Calculated density and Young's modulus of crystals that contain magnesium

Calculations with PBE in GPAW 26.7.0 provided the density and Young's modulus for the 13 crystals that contain magnesium in the following table.

```
crystal    structure  density (g/cm³)  Young's modulus (GPa)
MgPb3          P-6m2             9.09                  22.18
MgTe          P6_422             4.16                  35.46
Mg3TeSeS        P3m1             3.10                  41.52
Mg2SeS         P-4m2             2.66                  47.81
MgCd3S4         P3m1             4.04                  48.28
LiMgCdPd       F-43m             6.03                  63.53
LiMg2Hg      Heusler             5.42                  67.34
Mg8SiSn3       Pm-3m             3.21                  69.32
MgMnF4          Cmmm             3.42                  92.76
LuMgZn2      Heusler             7.17                  93.91
Mg3ZnSe4       Pm-3m             4.60                  98.33
Mg4SiGe       P4/mmm             2.52                  99.51
CaMgTi2P4     P4/mmm             3.27                 127.72
```

For density, the extremes are MgPb3 with 9.09 g/cm³ and Mg4SiGe with 2.52 g/cm³. Between Young's modulus and density, the table shows no evident trend. MgMnF4 and LuMgZn2 have nearly the same Young's modulus (92.76 GPa and 93.91 GPa) but clearly different values of density (3.42 g/cm³ and 7.17 g/cm³).

Not all of these crystals need to be makeable, and calculations of this kind do not settle the question. Some exist only on paper.